For 12 titanium interstitials, the defect formation energy and density of states near the Fermi level were calculated in VASP with PBEsol, and the table collects the results.

```
crystal    crystal structure                             defect  defect formation energy (eV)  DOS within 0.4 eV of the Fermi level (states/eV per atom)
TiNbAlC                P-3m1  Ti interstitial, cell of 33 atoms                           3.1                                                      0.451
HfTi2NbO8                 Cm  Ti interstitial, cell of 37 atoms                           0.5                                                      0.372
ZrTiInC                P-6m2  Ti interstitial, cell of 33 atoms                           4.0                                                      0.480
TiMoC                   P3m1  Ti interstitial, cell of 28 atoms                           5.1                                                      0.521
Ti2SnB              P6_3/mmc  Ti interstitial, cell of 33 atoms                           4.3                                                      0.460
BaTi2As2O             P4/mmm  Ti interstitial, cell of 25 atoms                           1.6                                                      0.690
Ti5Si3              P6_3/mcm  Ti interstitial, cell of 33 atoms                           3.8                                                      0.754
Ti3PtSi4                  Pm  Ti interstitial, cell of 33 atoms                           1.2                                                      0.544
Ti3Ag               P6_3/mmc  Ti interstitial, cell of 25 atoms                           0.7                                                      1.256
Ti4HgPbC2              P-6m2  Ti interstitial, cell of 33 atoms                           3.9                                                      0.484
Ti8C5                   R-3m  Ti interstitial, cell of 27 atoms                           6.3                                                      0.529
Ti                    P6/mmm  Ti interstitial, cell of 37 atoms                           3.9                                                      1.127
```

We saw no clear link between the density of states near the Fermi level and the defect formation energy of these crystals. The lowest defect formation energy in the table belonged to the Ti interstitial in HfTi2NbO8 (0.5 eV), the highest to the Ti interstitial in Ti8C5 (6.3 eV). Averaged over the 5 crystals that contain carbon, the defect formation energy was 4.5 eV, compared with 2.3 eV for the others. All defects were treated as neutral, with energies referred to exchange of atoms with the pure elements.